We calculated the mean nearest-neighbour distance and surface energy of 9 films that contain platinum with r2SCAN, using VASP, and the results are listed below.

| crystal | crystal structure | film | mean nearest-neighbour distance (Å) | surface energy (J/m²) |
|---|---|---|---|---|
| PtRu(11-20) | WC type | 9.6 Å | 2.5979 | 2.49 |
| Cu5Pt(010) | Cmmm | 21.5 Å | 2.5418 | 1.78 |
| Au8Pt(001) | I4/mmm | 6.1 Å | 2.8418 | 1.18 |
| Al3CuPt(11-20) | P3m1 | 6.3 Å | 2.4827 | 1.36 |
| HfPtSi2(010) | Pmn2_1 | 11.4 Å | 2.4938 | 1.80 |
| PtO(101) | P4_2/mmc | 5.3 Å | 1.8979 | 0.98 |
| Al6NiPt2Ru3(010) | Cmmm | 6.4 Å | 2.5378 | 1.89 |
| CoPtO2(11-20) | R-3m | 5.6 Å | 1.8849 | 2.00 |
| K2PtBr6(111) | Fm-3m | 6.1 Å | 2.6883 | 0.08 |

The surface energy ranges from 0.08 J/m² for K2PtBr6(111) up to 2.49 J/m² for PtRu(11-20). We do not see any clear link between mean nearest-neighbour distance and surface energy for these crystals.